This table contains calculated values of outward shift of the neighbours and maximum shift of a host atom for 9 point defects in crystals that contain tungsten. All calculations were done in UPET 0.3.1 using PET-MAD-S 1.6+D3(BJ).

| crystal | crystal structure | defect | mean outward shift of neighbours (Å) | max. shift of a host atom (Å) |
|---|---|---|---|---|
| W3MoS8 | P-6m2 | W vacancy (site 2 of 2), cell of 47 atoms | 0.00 | 0.08 |
| WMoSe2S2 | P3m1 | S-on-Se antisite (site 3 of 4), cell of 36 atoms | -0.03 | 0.03 |
| W3MoSe7S | P3m1 | S-on-Se antisite (site 7 of 7), cell of 36 atoms | -0.05 | 0.06 |
| WMo3Se6S2 | P3m1 | Se vacancy (site 4 of 6), cell of 35 atoms | 0.08 | 0.09 |
| WMoTe2SeS | Cm | Se-on-S antisite (site 1 of 2), cell of 24 atoms | 0.05 | 0.06 |
| WSeS | P-3m1 | W vacancy (next to 6 S), cell of 35 atoms | 0.06 | 0.12 |
| W2Se3S | P3m1 | S-on-W antisite (next to 6 Se), cell of 24 atoms | 0.09 | 0.15 |
| WMoP2Cl2 | P3m1 | Cl vacancy (next to 3 W), +2.25% biaxial strain in the (0001) plane, cell of 23 atoms | -0.01 | 0.04 |
| WMoS4 | P-6m2 | S-on-Mo antisite, cell of 24 atoms | 0.05 | 0.07 |

The maximum shift of a host atom is largest for the S-on-W antisite in W2Se3S (0.15 Å) and smallest for the S-on-Se antisite in WMoSe2S2 (0.03 Å). For most crystals in the table, a larger maximum shift of a host atom corresponds to a larger outward shift of the neighbours. This does not hold for the W vacancy in W3MoS8 and the Se-on-S antisite in WMoTe2SeS: the W vacancy in W3MoS8 has the larger maximum shift of a host atom of the two, 0.08 Å compared with 0.06 Å, while its outward shift of the neighbours of 0.00 Å is smaller than the 0.05 Å of the Se-on-S antisite in WMoTe2SeS.